## Iridium vacancies: maximum shift of a host atom, defect formation energy and outward shift of the neighbours

Using VASP 6.6.1 with PBEsol, we computed the maximum shift of a host atom, defect formation energy and outward shift of the neighbours of 16 iridium vacancies. The results are listed in the table.

```json
[
  {"crystal": "TiIrSi2", "crystal structure": "Pmc2_1", "defect": "Ir vacancy, cell of 31 atoms", "max. shift of a host atom (Å)": 1.12, "defect formation energy (eV)": 1.592, "mean outward shift of neighbours (Å)": -0.184},
  {"crystal": "Ir2RuSi6", "crystal structure": "P-3m1", "defect": "Ir vacancy, cell of 35 atoms", "max. shift of a host atom (Å)": 0.86, "defect formation energy (eV)": 2.471, "mean outward shift of neighbours (Å)": -0.193},
  {"crystal": "NbIr2WO8", "crystal structure": "Cmmm", "defect": "Ir vacancy, cell of 23 atoms", "max. shift of a host atom (Å)": 0.25, "defect formation energy (eV)": -0.553, "mean outward shift of neighbours (Å)": 0.174},
  {"crystal": "Ir2Pb2O7", "crystal structure": "Fd-3m", "defect": "Ir vacancy, cell of 43 atoms", "max. shift of a host atom (Å)": 0.23, "defect formation energy (eV)": 4.922, "mean outward shift of neighbours (Å)": 0.196},
  {"crystal": "TiIrSi", "crystal structure": "Pnma", "defect": "Ir vacancy, cell of 23 atoms", "max. shift of a host atom (Å)": 0.18, "defect formation energy (eV)": 3.144, "mean outward shift of neighbours (Å)": -0.172},
  {"crystal": "PtIrSi2", "crystal structure": "Cm", "defect": "Ir vacancy (site 3 of 3), cell of 31 atoms", "max. shift of a host atom (Å)": 0.16, "defect formation energy (eV)": 2.626, "mean outward shift of neighbours (Å)": -0.052},
  {"crystal": "IrO2", "crystal structure": "rutile", "defect": "Ir vacancy, cell of 23 atoms", "max. shift of a host atom (Å)": 0.13, "defect formation energy (eV)": 0.450, "mean outward shift of neighbours (Å)": 0.096},
  {"crystal": "NiIrSi2", "crystal structure": "Pmm2", "defect": "Ir vacancy, cell of 31 atoms", "max. shift of a host atom (Å)": 0.11, "defect formation energy (eV)": 1.936, "mean outward shift of neighbours (Å)": -0.060},
  {"crystal": "SrIrP", "crystal structure": "P2_13", "defect": "Ir vacancy, cell of 23 atoms", "max. shift of a host atom (Å)": 0.09, "defect formation energy (eV)": 1.780, "mean outward shift of neighbours (Å)": 0.054},
  {"crystal": "LiAl2Ir", "crystal structure": "Heusler", "defect": "Ir vacancy, cell of 31 atoms", "max. shift of a host atom (Å)": 0.08, "defect formation energy (eV)": 3.202, "mean outward shift of neighbours (Å)": 0.081},
  {"crystal": "Al4CoIr", "crystal structure": "P4/mmm", "defect": "Ir vacancy, cell of 23 atoms", "max. shift of a host atom (Å)": 0.07, "defect formation energy (eV)": 2.995, "mean outward shift of neighbours (Å)": -0.042},
  {"crystal": "Cu7Ir", "crystal structure": "P4/mmm", "defect": "Ir vacancy, cell of 31 atoms", "max. shift of a host atom (Å)": 0.05, "defect formation energy (eV)": 1.291, "mean outward shift of neighbours (Å)": -0.043},
  {"crystal": "NbIrRu2", "crystal structure": "P4/mmm", "defect": "Ir vacancy, cell of 31 atoms", "max. shift of a host atom (Å)": 0.04, "defect formation energy (eV)": 3.608, "mean outward shift of neighbours (Å)": -0.021},
  {"crystal": "ScIr2", "crystal structure": "cubic Laves", "defect": "Ir vacancy, cell of 23 atoms", "max. shift of a host atom (Å)": 0.03, "defect formation energy (eV)": 2.070, "mean outward shift of neighbours (Å)": -0.030},
  {"crystal": "LuIr", "crystal structure": "CsCl type", "defect": "Ir vacancy, cell of 31 atoms", "max. shift of a host atom (Å)": 0.03, "defect formation energy (eV)": 1.415, "mean outward shift of neighbours (Å)": -0.031},
  {"crystal": "Nb3Ir", "crystal structure": "Pm-3n", "defect": "Ir vacancy, cell of 31 atoms", "max. shift of a host atom (Å)": 0.01, "defect formation energy (eV)": 3.536, "mean outward shift of neighbours (Å)": 0.010}
]
```

I looked for a link between outward shift of the neighbours and maximum shift of a host atom but found none that was clear in these data. Averaged over the 3 crystals that contain oxygen, the outward shift of the neighbours was 0.155 Å. For the other crystals it was −0.053 Å. The largest outward shift of the neighbours in the table was found for the Ir vacancy in Ir2Pb2O7, at 0.196 Å, while the smallest outward shift of the neighbours was that of the Ir vacancy in Ir2RuSi6, at −0.193 Å. Only neutral defects were considered, with energies given relative to exchanging atoms with the pure elements.